**Bulk modulus, maximum zone-centre phonon frequency without LO shift and shear modulus of crystals of three elements**

Listed are 11 crystals of three elements. For each, bulk modulus, maximum zone-centre phonon frequency without LO shift and shear modulus were calculated with PET-OMat-S, using UPET 0.3.1.

| crystal | structure | bulk modulus (GPa) | max. phonon at Γ, no LO shift (cm⁻¹) | shear modulus (GPa) |
|---|---|---|---|---|
| FeCoPt2 | R-3m | 181 | 244.3 | 91.4 |
| PbZrO3 | cubic perovskite | 155 | 517.0 | 77.8 |
| Co2AgIr | P4/mmm | 175 | 221.5 | 68.7 |
| Fe7Co6Ni | P2/m | 172 | 278.4 | 60.2 |
| MgSnN2 | P3m1 | 111 | 629.2 | 59.4 |
| TaVIr | Pnma | 222 | 307.9 | 58.6 |
| Ge2Sn3C | Imm2 | 57 | 580.7 | 32.7 |
| LaEuAl8 | Cmmm | 64 | 384.6 | 26.8 |
| In2SbP | R-3m | 50 | 171.1 | 18.5 |
| ZnCd7Te8 | P3m1 | 34 | 168.5 | 13.3 |
| MgHgTe2 | I-42d | 35 | 243.0 | 12.3 |

The data show a general tendency for bulk modulus to increase as shear modulus increases. The tendency does not hold for PbZrO3 compared with TaVIr. Although PbZrO3 has the higher shear modulus (77.8 GPa, against 58.6 GPa for TaVIr), its bulk modulus of 155 GPa is lower than the 222 GPa of TaVIr. The 3 crystals that contain cobalt have a mean bulk modulus of 176 GPa. For the others, the mean is 91 GPa.